## Worked example: band gaps of crystals of space group P2_1/m

In this example, 7 crystals of space group P2_1/m are compared. Their band gaps were calculated with PBE, using CP2K 2026.2. The crystal structures used here had been relaxed beforehand with a different method, LDA. The column of mean atomic mass was not produced by the calculations. It is simply worked out from the formula.

```
crystal,mean atomic mass (u),band gap (eV)
Hf2GeN4,69.4,1.65
HfSnO4,60.2,2.95
NiPdSi2,55.3,0.00
Ti2NiCu,54.5,0.00
GeSn2N4,52.3,0.89
TiVCo2Si2,45.5,0.00
Si2GeN4,26.4,3.96
```

If the mean atomic mass and the band gap of the crystals are compared, no clear pattern is found. The 3 crystals that contain germanium have a mean band gap of 2.17 eV. For the others, a mean of 0.74 eV is found.